# Table of elastic constant C12, density and Young's modulus for crystals of space group I4/mmm

The table lists elastic constant C12, density and Young's modulus for 17 crystals of space group I4/mmm, calculated with SevenNet-0 in SevenNet.

| crystal | C12 (GPa) | density (g/cm³) | Young's modulus (GPa) |
|---|---|---|---|
| Ce2AsO2 | 67.42 | 6.8 | 82.8 |
| K2ZnH4 | 13.63 | 2.4 | 38.0 |
| Li3SbO4 | 53.29 | 4.5 | 159.9 |
| Mn2CuO3 | 115.71 | 5.8 | 92.2 |
| Sc2TeO2 | 81.62 | 5.0 | 80.3 |
| Zr4CrC2N3 | 173.22 | 6.7 | 282.4 |
| Ba2Hf2SO5 | 77.89 | 7.5 | 202.9 |
| Ta3Cu2 | 193.21 | 13.9 | 69.7 |
| Hf2TiP2O | 156.42 | 8.3 | 160.3 |
| CaLa2Cu2O6 | 88.63 | 6.2 | 114.3 |
| NbMo2 | 217.55 | 9.4 | 97.8 |
| Hf2TiC3 | 213.43 | 10.3 | 380.1 |
| ZrAl8Co4 | 104.76 | 5.0 | 127.0 |
| Li3AsO4 | 53.33 | 3.8 | 174.0 |
| NiCu2Ag | 126.13 | 9.3 | 73.9 |
| CoNi8 | 123.91 | 9.0 | 216.4 |
| Zr2NbO6 | 206.78 | 6.2 | 214.1 |

The density and the elastic constant C12 tend to increase together across the table. Compare CoNi8 with Zr2NbO6: density 9.0 g/cm³ and 6.2 g/cm³, elastic constant C12 123.91 GPa and 206.78 GPa. Here the higher density comes with the lower elastic constant C12. The density is highest for Ta3Cu2 at 13.9 g/cm³ and lowest for K2ZnH4 at 2.4 g/cm³.